# Calculated minimum direct gap, minimum optical phonon frequency and volume per atom for crystals that contain tellurium

The table lists minimum direct gap, minimum optical phonon frequency and volume per atom for 10 crystals that contain tellurium, all calculated with optPBE-vdW in VASP.

| crystal | structure | minimum direct gap (eV) | min. optical phonon at Γ (cm⁻¹) | volume per atom (Å³) |
|---|---|---|---|---|
| GeBi2Te4 | R-3m | 0.691 | 20 | 34.148 |
| Pb3Te2Se | P-3m1 | 0.790 | 24 | 34.022 |
| Zn2AlAuTe4 | I-42m | 0.512 | 27 | 30.600 |
| SiSbTe3 | R-3 | 0.520 | 36 | 34.113 |
| Zn2AlAgTe4 | I-42m | 0.876 | 38 | 30.876 |
| NaAlTe2 | I-42d | 2.145 | 38 | 34.542 |
| NaZn2AlTe4 | I-42m | 1.095 | 38 | 32.428 |
| ZnBeTe2 | P3m1 | 1.728 | 51 | 26.438 |
| Sn3TeSe5 | R3 | 0.418 | 51 | 28.901 |
| Sc2TeSe2 | R3m | 1.108 | 56 | 26.738 |

At the top of the range in minimum optical phonon frequency stood Sc2TeSe2 with 56 cm⁻¹, and at the bottom GeBi2Te4 with 20 cm⁻¹. In most pairs of crystals, the one with the larger volume per atom had the lower minimum optical phonon frequency. Against this tendency, NaAlTe2 had a larger volume per atom than Pb3Te2Se (34.542 Å³ and 34.022 Å³) but a higher minimum optical phonon frequency (38 cm⁻¹ and 24 cm⁻¹). The tendency also failed for NaZn2AlTe4 compared with Zn2AlAuTe4: the volume per atom was 32.428 Å³ for NaZn2AlTe4 and 30.600 Å³ for Zn2AlAuTe4, so NaZn2AlTe4 had the larger volume per atom, but the minimum optical phonon frequency of NaZn2AlTe4 (38 cm⁻¹) was higher than that of Zn2AlAuTe4 (27 cm⁻¹). A similar volume per atom (34.148 Å³ for GeBi2Te4, 34.113 Å³ for SiSbTe3) did not mean a similar minimum optical phonon frequency, which came out as 20 cm⁻¹ and 36 cm⁻¹.